Crystals that contain calcium and their calculated mean nearest-neighbour distance, static permittivity, band gap and Debye temperature

For 10 crystals that contain calcium we calculated the mean nearest-neighbour distance, static permittivity, band gap and Debye temperature with PBEsol, using VASP 6.6.1, and the results are collected in the table below.

```
crystal	mean nearest-neighbour distance (Å)	static relative permittivity	band gap (eV)	elastic Debye temperature (K)
Ca4SO3 (Pm-3m)	2.53	104.04	2.75	588.6
CaMgSn2O6 (R3)	2.08	10.83	2.68	501.9
K2CaMgF6 (Fm-3m)	2.20	12.43	6.68	454.8
Ca2OsH6 (Fm-3m)	1.90	11.15	2.62	450.4
BaCaC2O6 (R-3m)	1.56	12.26	4.18	335.8
SrCaBrN (P2/m)	2.66	17.00	1.92	333.2
Ca2PBr (R-3m)	2.89	12.91	1.42	310.8
CaHgF4 (P4/mmm)	2.36	9.36	2.36	290.1
SrCa2Sb2 (P-3m1)	3.16	14.38	1.05	211.7
CaLi4Se2I2 (P4/mmm)	2.64	11.29	2.32	204.7
```

As a rule, though not in every case, the crystals with a higher Debye temperature are also those with a larger band gap. Ca4SO3 and K2CaMgF6 go against this tendency: with a Debye temperature of 588.6 K, Ca4SO3 exceeds K2CaMgF6 (454.8 K) in this respect, yet its band gap, 2.75 eV, is smaller than that of K2CaMgF6, 6.68 eV. Across the table, the Debye temperature ranges from 204.7 K for CaLi4Se2I2 to 588.6 K for Ca4SO3. A similar Debye temperature, 454.8 K for K2CaMgF6 and 450.4 K for Ca2OsH6, does not mean a similar band gap here: the values are 6.68 eV and 2.62 eV. As is usual for PBEsol, the calculated band gaps are likely smaller than measured ones. Calculations of this kind do not show whether all of these crystals can be made, and some of them exist only on paper.